The table covers 7 silicon vacancies. Its columns give the maximum shift of a host atom and density of states near the Fermi level, as calculated with LDA in VASP 6.6.1.

```json
[
  {"crystal": "Si3GeSnC3", "crystal structure": "P3m1", "defect": "Si vacancy (next to 4 C), cell of 31 atoms", "max. shift of a host atom (Å)": 0.27, "DOS within 0.4 eV of the Fermi level (states/eV per atom)": 0.16},
  {"crystal": "HfTi2WSi8", "crystal structure": "Pm", "defect": "Si vacancy (site 3 of 8), cell of 23 atoms", "max. shift of a host atom (Å)": 0.20, "DOS within 0.4 eV of the Fermi level (states/eV per atom)": 0.32},
  {"crystal": "NbSi2", "crystal structure": "I4/mmm", "defect": "Si vacancy, cell of 26 atoms", "max. shift of a host atom (Å)": 0.12, "DOS within 0.4 eV of the Fermi level (states/eV per atom)": 0.42},
  {"crystal": "PdPtSi2", "crystal structure": "Pmn2_1", "defect": "Si vacancy (site 2 of 2), cell of 31 atoms", "max. shift of a host atom (Å)": 0.11, "DOS within 0.4 eV of the Fermi level (states/eV per atom)": 0.23},
  {"crystal": "Ta5Si3", "crystal structure": "I4/mcm", "defect": "Si vacancy (10-fold site), cell of 31 atoms", "max. shift of a host atom (Å)": 0.06, "DOS within 0.4 eV of the Fermi level (states/eV per atom)": 0.37},
  {"crystal": "Hf2Si", "crystal structure": "I4/mcm", "defect": "Si vacancy, cell of 23 atoms", "max. shift of a host atom (Å)": 0.04, "DOS within 0.4 eV of the Fermi level (states/eV per atom)": 0.55},
  {"crystal": "Mo3Si", "crystal structure": "Pm-3n", "defect": "Si vacancy, cell of 31 atoms", "max. shift of a host atom (Å)": 0.03, "DOS within 0.4 eV of the Fermi level (states/eV per atom)": 0.47}
]
```

The smallest maximum shift of a host atom is found for the Si vacancy in Mo3Si, with 0.03 Å. The largest is found for the Si vacancy in Si3GeSnC3, with 0.27 Å. The table shows a tendency. The larger the maximum shift of a host atom, the lower the density of states near the Fermi level, in most cases. The tendency does not hold for the Si vacancy in HfTi2WSi8 and the Si vacancy in PdPtSi2. The maximum shift of a host atom of the Si vacancy in HfTi2WSi8 is larger: 0.20 Å against 0.11 Å. But its density of states near the Fermi level is higher: 0.32 states/eV per atom against 0.23 states/eV per atom.